Table of maximum gap near the Fermi level, change in volume per atom and distance to the site's neighbours for point defects in crystals that contain scandium

The table lists maximum gap near the Fermi level, change in volume per atom and distance to the site's neighbours for 11 point defects in crystals that contain scandium. I calculated every value with rev-vdW-DF2, running VASP.

| crystal | crystal structure | defect | max. gap near the Fermi level (eV) | change in volume (%) | mean distance to neighbours (Å) |
|---|---|---|---|---|---|
| ScHO2 | Cmc2_1 | 25% N | 3.3 | 6.0 | 1.040 |
| ScGeBiTe4 | R3m | Sb-doped, cell of 28 atoms | 0.6 | 1.6 | 3.090 |
| ScGeSbTe4 | R3m | Li-doped, cell of 28 atoms | 0.3 | -1.3 | 2.929 |
| ScAlSe3 | P3m1 | Pb-doped, cell of 35 atoms | 1.5 | 3.6 | 2.875 |
| Sc2Ge2Te5 | P-3m1 | Hg-doped, cell of 36 atoms | 0.3 | 0.8 | 3.338 |
| ScSnSbTe4 | R3m | I-doped, cell of 28 atoms | 0.4 | 0.8 | 3.268 |
| ScGe2SbTe5 | P3m1 | 5% P | 0.3 | -1.9 | 2.757 |
| ScGe2SbSe5 | P3m1 | 12.5% Ga | 0.4 | -0.3 | 2.834 |
| Sc2GeSb2Se7 | P-3m1 | 4.76% I | 0.6 | 1.4 | 3.214 |
| Sc2Ge2S5 | P-3m1 | As-doped, cell of 36 atoms | 0.9 | -0.1 | 2.707 |
| Sc4GeTe7 | P-3m1 | As-doped, cell of 36 atoms | 0.3 | -2.0 | 2.831 |

Broadly speaking, a crystal with a larger change in volume per atom also has a larger maximum gap near the Fermi level, but the pattern is not strict. Hg-doped Sc2Ge2Te5 doesn't follow this. Its change in volume per atom is larger than that of ScGe2SbSe5 with 12.5% Ga (0.8 % against -0.3 %), yet its maximum gap near the Fermi level, 0.3 eV, is smaller than the 0.4 eV of ScGe2SbSe5 with 12.5% Ga. A mean change in volume per atom of -0.2 % holds for the 8 crystals that contain germanium, compared with 3.5 % for the others.